Mean nearest-neighbour distance, maximum atomic spin moment and Fermi velocity for a set of crystals of space group Cmmm

Calculations with PBEsol in GPAW gave the mean nearest-neighbour distance, maximum atomic spin moment and Fermi velocity of 6 crystals of space group Cmmm, which are collected in this table.

| crystal | mean nearest-neighbour distance (Å) | max. spin moment of an atom (μB) | mean Fermi velocity (×10⁵ m/s) |
|---|---|---|---|
| Co2RhRu | 2.55 | 0.9 | 3.535 |
| CoRu | 2.51 | 1.6 | 3.274 |
| Co2NiPt | 2.53 | 1.7 | 3.226 |
| MnFe3 | 2.41 | 2.2 | 3.049 |
| Fe3Ni | 2.42 | 2.4 | 2.817 |
| Fe2GeO | 2.12 | 2.4 | 2.672 |

In most cases, a higher Fermi velocity went with a smaller maximum atomic spin moment. A mean maximum atomic spin moment of 2.3 μB was found for the 3 crystals that contain iron, compared with 1.4 μB for the remaining ones.